Calculations with WC in SIESTA were carried out for 6 crystals that contain indium. The resulting effective electron mass and minimum optical phonon frequency are summarized in the table.

```
crystal    structure  electron mass (mₑ)  min. optical phonon at Γ (cm⁻¹)
ScInN2           R3m                0.20                              104
YIn2N3         P-3m1                0.12                              102
AlGaIn2O6      P-6m2                0.22                               89
YInN2            R3m                0.14                               81
AlInCu2O4      P-3m1                0.48                               40
GaInCu2O4      P-3m1                0.44                               38
```

An inverse relation between effective electron mass and minimum optical phonon frequency is seen: the crystals with a larger effective electron mass mostly show a lower minimum optical phonon frequency. One deviation is seen for ScInN2 compared with YIn2N3: the effective electron mass is larger for ScInN2 (0.20 mₑ) than for YIn2N3 (0.12 mₑ), whereas the minimum optical phonon frequency of ScInN2 (104 cm⁻¹) is higher than that of YIn2N3 (102 cm⁻¹). Averaged over the 3 crystals that contain oxygen, the effective electron mass is 0.38 mₑ. For the other crystals, the average is 0.15 mₑ.